The table below lists the calculated volume per atom and maximum zone-centre phonon frequency without LO shift of 7 crystals that contain strontium, obtained with PBE in SIESTA 5.4.2. The mean atomic mass is not a calculated result but follows directly from the chemical formula.

| crystal | volume per atom (Å³) | mean atomic mass (u) | max. phonon at Γ, no LO shift (cm⁻¹) |
|---|---|---|---|
| BaSrAsI (R3m) | 39.65 | 107 | 145.5 |
| Sr4Sb2O (I4/mmm) | 31.11 | 87 | 292.8 |
| SrCaF4 (R-3m) | 15.21 | 34 | 311.8 |
| BaSrIN (R3m) | 29.93 | 91 | 336.8 |
| SrP2 (I4/mmm) | 25.67 | 50 | 577.2 |
| SrHfO3 (cubic perovskite) | 14.25 | 63 | 580.5 |
| BaSrTi2O6 (P4/mmm) | 12.65 | 42 | 687.4 |

In this set the volume per atom and the maximum zone-centre phonon frequency without LO shift pull in opposite directions: where the volume per atom is larger, the maximum zone-centre phonon frequency without LO shift is mostly lower. BaSrIN does not fit this tendency: its volume per atom is larger than that of SrCaF4 (29.93 Å³ against 15.21 Å³), yet its maximum zone-centre phonon frequency without LO shift is higher (336.8 cm⁻¹ against 311.8 cm⁻¹). On average, the maximum zone-centre phonon frequency without LO shift comes to 520.2 cm⁻¹ for the 3 crystals that contain oxygen and to 342.8 cm⁻¹ for the others.